# Formation energy and band gap computed for a set of crystals that contain phosphorus

This table collects calculated formation energy and band gap for 10 crystals that contain phosphorus, obtained with PBE in Quantum ESPRESSO 7.5. Unlike the other columns, the mean atomic mass is not calculated but taken from the formula.

| crystal | structure | formation energy (eV/atom) | mean atomic mass (u) | band gap (eV) |
|---|---|---|---|---|
| In8Sb3As3P2 | P3m1 | -0.153 | 98.16 | 0.000 |
| WP2 | P6_3/mmc | -0.351 | 81.93 | 0.000 |
| In6AsP5 | P3m1 | -0.230 | 76.56 | 0.161 |
| Ga2In2SbP3 | Cmm2 | -0.214 | 72.97 | 0.000 |
| Al2In3As4P | R3m | -0.327 | 72.91 | 0.219 |
| AlGaIn2As3P | R3m | -0.306 | 72.76 | 0.000 |
| Ga3In3SbP5 | Pm | -0.242 | 69.19 | 0.000 |
| AlIn4P5 | R3m | -0.298 | 64.11 | 0.768 |
| Ga2InP3 | P3m1 | -0.335 | 57.86 | 0.778 |
| AlGa3P4 | P-4m2 | -0.480 | 45.01 | 1.620 |

- The 3 crystals that contain antimony have a mean band gap of 0.000 eV. The others have a mean band gap of 0.507 eV.
- Crystals with a higher mean atomic mass tend to have a smaller band gap.
- The tendency does not hold for In6AsP5 and AlGaIn2As3P. Although In6AsP5 has a higher mean atomic mass, 76.56 u against 72.76 u, its band gap of 0.161 eV is larger than the 0.000 eV of AlGaIn2As3P.
- Another exception concerns Al2In3As4P and Ga3In3SbP5. The mean atomic mass of Al2In3As4P is higher (72.91 u against 69.19 u), but its band gap is larger (0.219 eV against 0.000 eV for Ga3In3SbP5).